Below are lattice parameter c and heat capacity at 300 K of 8 crystals of space group R-3 that contain fluorine. None of the values is measured. They were computed in VASP 6.6.1 with PBEsol.

```
crystal   c (Å)  isobaric heat capacity at 300 K (J/(K·mol of atoms))
CdSnF6   14.779                                                  21.6
GaInF6   13.827                                                  21.2
CdPdF6   14.388                                                  20.9
CdPtF6   14.592                                                  20.9
ZnPdF6   13.605                                                  20.8
MgPdF6   13.503                                                  20.4
AlInF6   13.491                                                  20.3
AlGaF6   12.828                                                  19.9
```

No crystal here exceeds CdSnF6 in heat capacity at 300 K, at 21.6 J/(K·mol of atoms). None falls below AlGaF6, at 19.9 J/(K·mol of atoms). The trend is positive. A larger lattice parameter c usually comes with a higher heat capacity at 300 K. Not every pair fits. For CdPtF6, the lattice parameter c is 14.592 Å, larger than the 13.827 Å of GaInF6. Its heat capacity at 300 K of 20.9 J/(K·mol of atoms) is lower than the 21.2 J/(K·mol of atoms) of GaInF6.